A table of minimum direct gap and mean nearest-neighbour distance for crystals that contain carbon

This table lists the minimum direct gap and mean nearest-neighbour distance of 14 crystals that contain carbon. The values were calculated with LDA in CP2K 2026.2. Unlike the other values, the mean atomic mass is not a result of the calculations. It is taken from the formula.

| crystal | structure | minimum direct gap (eV) | mean nearest-neighbour distance (Å) | mean atomic mass (u) |
|---|---|---|---|---|
| Al2CS | R3m | 1.73 | 1.991 | 25 |
| ZrSiC2 | R3m | 0.93 | 1.954 | 36 |
| TiSi2C3 | P3m1 | 1.19 | 1.893 | 23 |
| Si5SnC6 | P31m | 2.35 | 1.889 | 28 |
| Si7SnC8 | Cm | 1.82 | 1.877 | 26 |
| Si4SnC7 | P-6 | 0.17 | 1.675 | 26 |
| Si4GeC7 | P-6 | 0.24 | 1.658 | 22 |
| GeC5 | P3m1 | 2.94 | 1.580 | 22 |
| MgAg2C2O6 | R-3 | 1.47 | 1.545 | 33 |
| Si2SnCO8 | P-4m2 | 3.51 | 1.520 | 26 |
| Si2CO6 | C2 | 7.38 | 1.478 | 18 |
| MgCdC2O6 | R-3 | 4.63 | 1.464 | 26 |
| MgZn3C4N8 | R-3m | 2.57 | 1.457 | 24 |
| CO2 | P3_221 | 6.39 | 1.385 | 15 |

- Most crystals with a larger minimum direct gap show a smaller mean nearest-neighbour distance. This does not have to hold for every pair.
- The trend does not hold for Al2CS and Si4SnC7. Al2CS has a minimum direct gap of 1.73 eV, while Si4SnC7 has 0.17 eV. However, Al2CS has a mean nearest-neighbour distance of 1.991 Å, which is larger than the 1.675 Å of Si4SnC7.
- A mean minimum direct gap of 4.68 eV is found for the 5 crystals that contain oxygen. The remaining crystals give a mean of 1.55 eV.